Here the calculated formation energy, minimum optical phonon frequency, maximum zone-centre phonon frequency without LO shift and volume per atom are shown for 9 crystals of space group Amm2. The values come from MACE-MPA-0 calculations carried out in MACE 0.3.16.

| crystal | formation energy (eV/atom) | min. optical phonon at Γ (cm⁻¹) | max. phonon at Γ, no LO shift (cm⁻¹) | volume per atom (Å³) |
|---|---|---|---|---|
| Ca3Ti2SnO9 | -2.94 | 117 | 836 | 15.4 |
| Sr2NbSbO6 | -2.58 | -88 | 761 | 15.6 |
| Li2NbSbO6 | -2.08 | 38 | 854 | 14.9 |
| Zr3HfTi2N6 | -1.72 | 114 | 568 | 11.4 |
| AlGaIn2Sb4 | -0.14 | 36 | 280 | 32.8 |
| GaInB2N4 | -0.23 | 117 | 894 | 9.4 |
| Hf3Ti3Al2Au | -0.24 | 57 | 284 | 18.7 |
| Fe3Mo3Sn2 | 0.19 | 32 | 187 | 15.6 |
| PtWMoSi3 | -0.20 | 72 | 303 | 14.3 |

At 0.19 eV/atom, the formation energy of Fe3Mo3Sn2 is the highest in this set, while Ca3Ti2SnO9 has the lowest formation energy, -2.94 eV/atom. Across most of the table, the crystals with a higher formation energy are the ones with a lower maximum zone-centre phonon frequency without LO shift. Sr2NbSbO6 and GaInB2N4 are one counterexample. The formation energy of GaInB2N4 (-0.23 eV/atom) is higher than that of Sr2NbSbO6 (-2.58 eV/atom), but the maximum zone-centre phonon frequency without LO shift of GaInB2N4 (894 cm⁻¹) is higher than that of Sr2NbSbO6 (761 cm⁻¹). Taken together, the 3 crystals in the table that contain oxygen have a mean formation energy of -2.53 eV/atom. For the other crystals, the mean is -0.39 eV/atom. When reading the table of phonon frequencies, treat a negative value as an imaginary frequency. Its presence shows that this form of the structure is not stable.